# Band gaps of crystals of space group R-3m

The table lists band gaps for 16 crystals of space group R-3m, calculated with HSE06 in VASP 6.6.1. Relaxation of the structures had been done earlier, with r2SCAN. The mean atomic mass is given by the formula rather than calculated.

| crystal | mean atomic mass (u) | band gap (eV) |
|---|---|---|
| KBiTe2 | 126 | 1.611 |
| ZnSnTe2 | 110 | 0.000 |
| SrMgTe2 | 92 | 2.463 |
| Mg6Sb3As | 59 | 0.752 |
| YInN2 | 58 | 2.704 |
| AlAgS2 | 50 | 2.641 |
| Zr3HfO8 | 48 | 5.065 |
| Ca2SeS | 48 | 3.118 |
| ScAgO2 | 46 | 3.542 |
| HfTi3O8 | 38 | 2.905 |
| Sc3AlCd2O8 | 37 | 4.079 |
| NaCoO2 | 28 | 4.058 |
| Li2Mn3GaO8 | 27 | 0.000 |
| ScAlCO | 25 | 1.192 |
| ZrAl2B6 | 23 | 0.000 |
| Al2CO | 20 | 1.760 |

The table shows no clear relation between band gap and mean atomic mass.